The 6 crystals that contain nitrogen in the table come with their minimum direct gaps. These are PBEsol+D3(BJ) results from Quantum ESPRESSO. All calculations start from structures relaxed with PBE. The column for mean atomic mass comes from the formula alone.

```
crystal   structure  mean atomic mass (u)  minimum direct gap (eV)
BC2N         P222_1                 12.21                     1.97
Si3N4        P6_3/m                 20.04                     4.32
KSbN2O8         R-3                 26.41                     2.31
AlGa2N3        Imm2                 34.74                     2.23
Ge3N4        P6_3/m                 39.13                     1.84
RbAuC2N2        R-3                 55.75                     3.30
```

The table shows no clear link between mean atomic mass and minimum direct gap. The largest minimum direct gap in the table belongs to Si3N4, at 4.32 eV. The smallest belongs to Ge3N4, at 1.84 eV.